The entries of the following table give the formation energy, density and volume per atom of 12 crystals of space group R3c, as computed with PET-OMAD-S in UPET 0.3.1. Unlike the other columns, the mean atomic mass does not come from the calculations. It is fixed by the formula of each crystal.

| crystal | formation energy (eV/atom) | mean atomic mass (u) | density (g/cm³) | volume per atom (Å³) |
|---|---|---|---|---|
| Li3SbS3 | -0.97 | 34.11 | 3.0 | 19.1 |
| SiSnS3 | -0.39 | 48.59 | 3.1 | 25.8 |
| NaSbS3 | -0.30 | 48.19 | 3.6 | 22.5 |
| AlGaS3 | -0.83 | 38.58 | 3.7 | 17.5 |
| SiPbS3 | -0.45 | 66.29 | 4.1 | 26.7 |
| GaInS3 | -0.55 | 56.14 | 4.7 | 19.9 |
| AlBiS3 | -0.69 | 66.43 | 5.3 | 21.0 |
| AlInSe3 | -0.61 | 75.74 | 5.6 | 22.7 |
| GaBiS3 | -0.43 | 74.98 | 5.7 | 21.9 |
| Zr3PC | -0.90 | 63.33 | 6.0 | 17.4 |
| Ag3SbS3 | -0.13 | 77.36 | 6.0 | 21.3 |
| Zr3CN | -1.20 | 59.94 | 6.8 | 14.5 |

On the whole, the formation energy follows the volume per atom, with crystals of larger volume per atom mostly showing a higher formation energy. Comparing SiPbS3 with Ag3SbS3 shows a departure from the tendency: SiPbS3 has the larger volume per atom (26.7 Å³ versus 21.3 Å³) but the lower formation energy (-0.45 eV/atom versus -0.13 eV/atom). The same kind of departure appears for AlInSe3 and GaBiS3. The volume per atom is larger for AlInSe3 than for GaBiS3 (22.7 Å³ and 21.9 Å³), and yet the formation energy of AlInSe3 is lower (-0.61 eV/atom, compared with -0.43 eV/atom).